Maximum shift of a host atom, density of states near the Fermi level and outward shift of the neighbours of thorium vacancies

The table below lists the maximum shift of a host atom, density of states near the Fermi level and outward shift of the neighbours of 13 thorium vacancies, all calculated with r2SCAN in the unnamed code.

| crystal | crystal structure | defect | max. shift of a host atom (Å) | DOS within 0.4 eV of the Fermi level (states/eV per atom) | mean outward shift of neighbours (Å) |
|---|---|---|---|---|---|
| ThNi2 | cubic Laves | Th vacancy, cell of 23 atoms | 0.6 | 0.708 | -0.09 |
| ThRu3B2 | P6/mmm | Th vacancy, cell of 35 atoms | 0.6 | 0.626 | -0.04 |
| Th3Al2 | P4/mbm | Th vacancy (6-fold site), cell of 29 atoms | 0.4 | 1.082 | -0.37 |
| Th2Ga | I4/mcm | Th vacancy, cell of 23 atoms | 0.4 | 1.073 | -0.02 |
| Th3HfPd12 | P-3m1 | Th vacancy (site 1 of 2), cell of 31 atoms | 0.3 | 0.262 | -0.07 |
| ThGaSi | I-4m2 | Th vacancy (next to 4 Ga and 8 Si), cell of 29 atoms | 0.2 | 0.556 | -0.06 |
| ThGaIr | P-62m | Th vacancy, cell of 26 atoms | 0.1 | 0.645 | -0.02 |
| ThCu2 | P6/mmm | Th vacancy, cell of 35 atoms | 0.1 | 0.671 | -0.04 |
| ThAl2Au2 | P4/nmm | Th vacancy, cell of 29 atoms | 0.1 | 0.447 | 0.00 |
| ThSbTe | P4/nmm | Th vacancy, cell of 23 atoms | 0.1 | 0.243 | 0.01 |
| Th2Co17 | R-3m | Th vacancy, cell of 37 atoms | 0.1 | 0.922 | -0.04 |
| ThRu2Ge2 | I4/mmm | Th vacancy, cell of 24 atoms | 0.1 | 0.495 | 0.01 |
| Th2Ni17 | P6_3/mmc | Th vacancy (20-fold site), cell of 37 atoms | 0.1 | 1.096 | -0.02 |

In most cases, a crystal whose outward shift of the neighbours is larger has a smaller maximum shift of a host atom. Compare the Th vacancy in ThRu3B2 with the Th vacancy in Th3HfPd12. Although the Th vacancy in ThRu3B2 has the larger outward shift of the neighbours of the two (-0.04 Å and -0.07 Å), its maximum shift of a host atom of 0.6 Å is larger than the 0.3 Å of the Th vacancy in Th3HfPd12.